Below you'll find elastic constant C11 and Young's modulus for 10 crystals with the fcc structure. These are calculated values. I used VASP with PBEsol.

| crystal | C11 (GPa) | Young's modulus (GPa) |
|---|---|---|
| Cu | 206 | 158 |
| Yb | 22 | 26 |
| In | 44 | 12 |
| Cs | 2 | 2 |
| Pr | 32 | 47 |
| Ir | 649 | 600 |
| Rh | 475 | 446 |
| Sc | 74 | 65 |
| Lu | 75 | 72 |
| Gd | 50 | 49 |

Of all these crystals, Ir has the highest elastic constant C11 and Cs the lowest. The values are 649 GPa and 2 GPa. There is a rough trend. A higher elastic constant C11 mostly comes with a higher Young's modulus. The trend breaks for In and Yb. Their elastic constants C11 are 44 GPa and 22 GPa, their Young's moduli 12 GPa and 26 GPa. So In has the higher elastic constant C11 but a lower Young's modulus.